# Crystals that contain silicon, with calculated effective hole mass, band gap and effective electron mass

Listed here are 7 crystals that contain silicon together with their effective hole mass, band gap and effective electron mass. The values were computed with LDA in SIESTA 5.4.2. The crystal structures had been relaxed beforehand with a different method, r2SCAN. The mean atomic mass requires no calculation of the kind described here. It is fixed by the formula.

| crystal | structure | hole mass (mₑ) | band gap (eV) | mean atomic mass (u) | electron mass (mₑ) |
|---|---|---|---|---|---|
| ZrSiC2 | P6_3mc | 0.2 | 0.666 | 35.83 | 0.2 |
| HfSiC2 | P6_3mc | 0.4 | 1.041 | 57.65 | 0.3 |
| TiSiC2 | P6_3mc | 0.5 | 0.956 | 24.99 | 0.4 |
| TiSiO4 | P-3m1 | 1.1 | 3.181 | 23.32 | 1.2 |
| TiSiO4 | I4_1md | 1.5 | 1.400 | 23.32 | 1.8 |
| SrHf2Si6PbO18 | P312 | 2.6 | 3.959 | 39.58 | 1.6 |
| SrHfSi3O9 | P-6c2 | 2.7 | 4.720 | 35.31 | 0.5 |

Of all entries, TiSiO4 (I4_1md) has the largest effective electron mass (1.8 mₑ) and ZrSiC2 the smallest (0.2 mₑ). In general, the effective hole mass is larger where the effective electron mass is larger. An exception is found in TiSiO4 (I4_1md) and SrHfSi3O9: the effective electron mass of TiSiO4 (I4_1md) is larger (1.8 mₑ against 0.5 mₑ), but its effective hole mass of 1.5 mₑ is smaller than the 2.7 mₑ of SrHfSi3O9.